The following 7 crystals that contain silicon were calculated with PET-OMat-S in UPET 0.3.1, and the table gives their bulk modulus and estimated Vickers hardness.

```
crystal     structure  bulk modulus (GPa)  estimated Vickers hardness (GPa)
SiGe5Sn6           Cm                44.6                                 4
Si5Sn3           Amm2                59.0                                 5
Si4GeSn          Imm2                69.9                                 7
Si12SnC3         P3m1                87.8                                 9
Si3Ge2SnC2       P3m1                93.2                                 9
SiGe5C2         P-42m                97.8                                 9
SiSnC2           P3m1               156.8                                18
```

The highest bulk modulus in the table belongs to SiSnC2 (156.8 GPa), the lowest to SiGe5Sn6 (44.6 GPa). In general, the estimated Vickers hardness is higher where the bulk modulus is higher. The relation is a tendency, not a rule. For the 4 crystals in the table that contain carbon, the bulk modulus averages 108.9 GPa. The remaining crystals average 57.8 GPa.